Log entry, point defects in crystals that contain aluminium: maximum atomic spin moment and defect formation energy

Below are calculated maximum atomic spin moment and defect formation energy for 11 point defects in crystals that contain aluminium. The method throughout is PBEsol, and the code is GPAW 26.7.0.

| crystal | crystal structure | defect | max. spin moment of an atom (μB) | defect formation energy (eV) |
|---|---|---|---|---|
| AlH6ClO4 | C2/c | Cu interstitial, cell of 49 atoms | 0.20 | 3.466 |
| LiAlH4 | Cmm2 | H vacancy (site 1 of 2), +0.75% biaxial strain in the (110) plane, cell of 47 atoms | 0.12 | 0.847 |
| Al4Co3Ir | P4/mmm | Co-on-Ir antisite, cell of 32 atoms | 0.00 | 0.591 |
| LaAlO3 | R-3c | Al vacancy, cell of 39 atoms | 0.15 | 12.421 |
| Al2O3 | R-3 | Al vacancy (site 1 of 3), cell of 69 atoms | 0.20 | 4.968 |
| AlInO3 | R3c | Al vacancy, cell of 39 atoms | 0.22 | 12.383 |
| ScAl3O6 | P-3m1 | Sc vacancy, cell of 39 atoms | 0.23 | 13.734 |
| AlB3P4 | P-43m | P interstitial, cell of 33 atoms | 0.05 | 3.169 |
| AlFeBi2O6 | R3 | Fe vacancy, cell of 39 atoms | 3.12 | 3.333 |
| Al2AsP | R3m | P vacancy, cell of 27 atoms | 0.05 | 4.230 |
| AlCo | R-3m | Co-on-Al antisite, cell of 32 atoms | 1.15 | 0.069 |

We see no clear connection between the maximum atomic spin moment and the defect formation energy in these crystals. The largest maximum atomic spin moment belongs to the Fe vacancy in AlFeBi2O6, with 3.12 μB, and the smallest maximum atomic spin moment to the Co-on-Ir antisite in Al4Co3Ir, with 0.00 μB.